For each of 12 point defects in crystals that contain silicon, we calculated the maximum gap near the Fermi level and maximum atomic spin moment with mBJ, using VASP 6.6.1. All calculations start from structures previously relaxed with PBEsol.

```
crystal  crystal structure                                                                 defect  max. gap near the Fermi level (eV)  max. spin moment of an atom (μB)
BeSiP2                 R3m                                           Be vacancy, cell of 51 atoms                                 0.5                              0.00
Si3Ge2                C2/m                   Ge vacancy (next to 1 Ge and 3 Si), cell of 29 atoms                                 0.2                              0.01
Al4SiO8               C2/m                                      Al interstitial, cell of 27 atoms                                 2.0                              0.06
Si3N4               P6_3/m                                             Ge-doped, cell of 28 atoms                                 2.9                              0.23
SiO2                Pna2_1                                                                 25% Sb                                 2.7                              0.26
ZrSiC2                 R3m    B-doped, +3.6% biaxial strain in the (0001) plane, cell of 28 atoms                                 0.9                              0.32
SiGeO4                Cmmm                                             Ag-doped, cell of 24 atoms                                 2.1                              0.38
Y2Si2O7             P2_1/m                                             Al-doped, cell of 44 atoms                                 6.6                              0.42
SiGe3O8               Immm                                                                16.7% B                                 3.2                              0.44
SnSiO4                Cmmm  Si vacancy, +1.5% biaxial strain in the (010) plane, cell of 23 atoms                                 1.9                              0.60
MgSiO3                C2/m                                                                 25% Al                                 4.3                              0.64
Si3PbO8                 C2                                       F interstitial, cell of 25 atoms                                 4.4                              0.68
```

Where the maximum atomic spin moment is larger, the maximum gap near the Fermi level is usually larger too. The trend has exceptions. The Si vacancy in SnSiO4 has a larger maximum atomic spin moment than Ge-doped Si3N4 (0.60 μB against 0.23 μB), yet its maximum gap near the Fermi level, 1.9 eV, is smaller than that of Ge-doped Si3N4, 2.9 eV. At the two ends of the maximum atomic spin moment range stand the F interstitial in Si3PbO8, at the top with 0.68 μB, and the Be vacancy in BeSiP2, at the bottom with 0.00 μB.